The table below lists the electron affinity, minimum direct gap, ionisation energy and energy above the bulk of 7 sheets that contain sulfur, which we calculate with r2SCAN+D3(BJ) in GPAW.

| crystal | form | electron affinity (eV) | minimum direct gap (eV) | ionisation energy (eV) | energy above the bulk (J/m²) |
|---|---|---|---|---|---|
| Hf3Te2Se3S | single layer | 4.8 | 0.484 | 5.100 | 0.31 |
| TiSn2S6 | 2 layers | 5.9 | 1.213 | 6.749 | 0.32 |
| ZrHfTiS6 | 2 layers | 5.5 | 1.384 | 6.545 | 0.37 |
| In6Te2Se3S | 2 layers | 4.3 | 1.462 | 5.693 | 0.23 |
| ZrS3 | single layer | 4.8 | 1.546 | 6.288 | 0.36 |
| Sb2S3 | single layer | 4.1 | 1.730 | 5.623 | 0.46 |
| W2SeS3 | 2 layers | 3.7 | 1.830 | 5.069 | 0.47 |

Crystals with a larger minimum direct gap mostly have a smaller electron affinity. One departure is seen for ZrHfTiS6, whose minimum direct gap of 1.384 eV is larger than the 0.484 eV of Hf3Te2Se3S, while its electron affinity of 5.5 eV is larger than the 4.8 eV of Hf3Te2Se3S. At the top of the range for minimum direct gap stands W2SeS3 with 1.830 eV. At the bottom stands Hf3Te2Se3S with 0.484 eV.